Here are 13 crystals that contain germanium with their band gaps. These values come from AM05 calculations run in VASP. Before these calculations, the structures had been relaxed with a different method, PBEsol. The mean atomic mass column needs no calculation at all, since the formula fixes it.

| crystal | band gap (eV) | mean atomic mass (u) |
|---|---|---|
| SiGe7 (Cm) | 0.243 | 67 |
| Si15Ge (Amm2) | 0.470 | 31 |
| SiGe3 (P-4m2) | 0.393 | 61 |
| Fe2GeSeS2 (Pc) | 0.314 | 55 |
| Ge5Te3S2 (Cm) | 0.416 | 81 |
| SiGe4Sn (Imm2) | 0.000 | 73 |
| Si3Ge3N8 (P-6) | 3.146 | 30 |
| GeSn2Te3Se (Cm) | 0.000 | 110 |
| Si2GeSn (P3m1) | 0.000 | 62 |
| Si5Ge2C3 (C2) | 0.446 | 32 |
| NiPtSiGe (Pm) | 0.000 | 89 |
| Ni2Pt2Si3Ge (Pm) | 0.000 | 83 |
| NiPd2IrGe2 (P4/nmm) | 0.000 | 102 |

There is a general tendency for the band gap to be smaller when the mean atomic mass is higher, but it is a tendency, not a strict rule. Ge5Te3S2 and Si2GeSn go against the trend. The mean atomic mass is higher for Ge5Te3S2 (81 u versus 62 u), but the band gap of Ge5Te3S2 (0.416 eV) is larger than that of Si2GeSn (0.000 eV).

These numbers do not show which of the crystals can be made. Some of them have so far only been described on paper.